For 19 crystals that contain antimony, the effective electron mass and effective hole mass have been calculated with PBE+D4, using CP2K. The results are collected in the table below. The mean atomic mass is included for reference. It is obtained from the formula and does not depend on the calculations.

```
crystal             mean atomic mass (u)  electron mass (mₑ)  hole mass (mₑ)
Al3InSb2As2 (Amm2)                  73.6               0.078           0.119
Al3SbAs2 (Cm)                       58.8               0.112           0.223
Al2SbAs (P-4m2)                     62.7               0.151           0.197
Sb4TeSeS2I4 (Pm)                   105.4               0.309           1.730
Al4Sb2AsP (Pm)                      57.2               0.338           0.326
Al6Sb3AsP2 (Pmm2)                   55.3               0.273           0.245
GaB2SbN2 (Cm)                       40.2               0.159           0.299
AlGa2SbAs2 (Imm2)                   73.0               0.037           0.088
Al2GaIn2Sb5 (Cm)                    96.2               0.029           0.067
K5Sr2Sb3 (I4/mmm)                   73.6               0.156           0.496
K2NaSbS4 (I-42m)                    43.9               0.936           1.354
Al2SbAs (P3m1)                      62.7               0.108           0.233
SbPO4 (P2_1/m)                      36.1               1.150           0.812
Al2SbAs (Pmn2_1)                    62.7               0.363           0.336
AlGa2SbAs2 (I-4m2)                  73.0               0.034           0.076
Ca3SbN (Pm-3m)                      51.2               0.137           0.143
Al4SbAs2P (Pmm2)                    51.3               0.268           0.348
K5Ba2Sb3 (I4/mmm)                   83.5               0.172           0.541
KNa2SbS4 (I-42m)                    41.9               0.886           1.063
```

Where the effective hole mass is larger, the effective electron mass is usually larger too. This does not hold for K5Sr2Sb3 and Al6Sb3AsP2. The effective hole mass is 0.496 mₑ for K5Sr2Sb3 and 0.245 mₑ for Al6Sb3AsP2, while the effective electron mass is 0.156 mₑ and 0.273 mₑ, so the effective electron mass of K5Sr2Sb3 is smaller. A further exception is found for K5Ba2Sb3 and Al4Sb2AsP. The effective hole mass of K5Ba2Sb3 is larger (0.541 mₑ against 0.326 mₑ), yet its effective electron mass is smaller than that of Al4Sb2AsP (0.172 mₑ against 0.338 mₑ). The effective electron mass ranges from 0.029 mₑ for Al2GaIn2Sb5 to 1.150 mₑ for SbPO4.